For 11 films with (11-20) faces, mean nearest-neighbour distance and surface energy were calculated with SevenNet-0, using SevenNet. The results are tabulated below.

| crystal | crystal structure | film | mean nearest-neighbour distance (Å) | surface energy (J/m²) |
|---|---|---|---|---|
| PtSb(11-20) | NiAs type | 4.2 Å | 2.667 | 0.41 |
| MgCdTeS(11-20) | R3m | 6.5 Å | 2.523 | 0.30 |
| MgCdSeS(11-20) | P3m1 | 6.3 Å | 2.489 | 0.39 |
| Zn2Cd2SeS3(11-20) | R3m | 4.0 Å | 2.370 | 0.26 |
| LaYO3(11-20) | P3m1 | 3.8 Å | 2.182 | 0.87 |
| TaNbN2(11-20) | P-6m2 | 7.3 Å | 2.128 | 2.07 |
| ZrNbCN(11-20) | R3m | 6.4 Å | 2.105 | 2.13 |
| TiMoC2(11-20) | P-6m2 | 3.6 Å | 2.007 | 1.89 |
| Al2PN(11-20) | P3m1 | 6.9 Å | 1.972 | 0.59 |
| MgZnNF(11-20) | P-6m2 | 7.0 Å | 1.944 | 0.63 |
| TiB2(11-20) | P6/mmm | 6.0 Å | 1.925 | 3.39 |

In most pairs of crystals, the one with the larger mean nearest-neighbour distance has the lower surface energy. The tendency does not hold for PtSb(11-20) and Zn2Cd2SeS3(11-20). Despite a larger mean nearest-neighbour distance (2.667 Å against 2.370 Å), PtSb(11-20) has a higher surface energy, 0.41 J/m² against 0.26 J/m². Comparing TaNbN2(11-20) with Al2PN(11-20) gives a further exception. With 2.128 Å, the mean nearest-neighbour distance of TaNbN2(11-20) is larger than the 1.972 Å of Al2PN(11-20), but the surface energy of TaNbN2(11-20) is higher: 2.07 J/m² versus 0.59 J/m². The 3 crystals that contain cadmium have a mean surface energy of 0.32 J/m². The others average 1.50 J/m². With mean nearest-neighbour distance of 1.944 Å and 1.925 Å, MgZnNF(11-20) and TiB2(11-20) are near twins in that respect. In surface energy they differ: 0.63 J/m² and 3.39 J/m².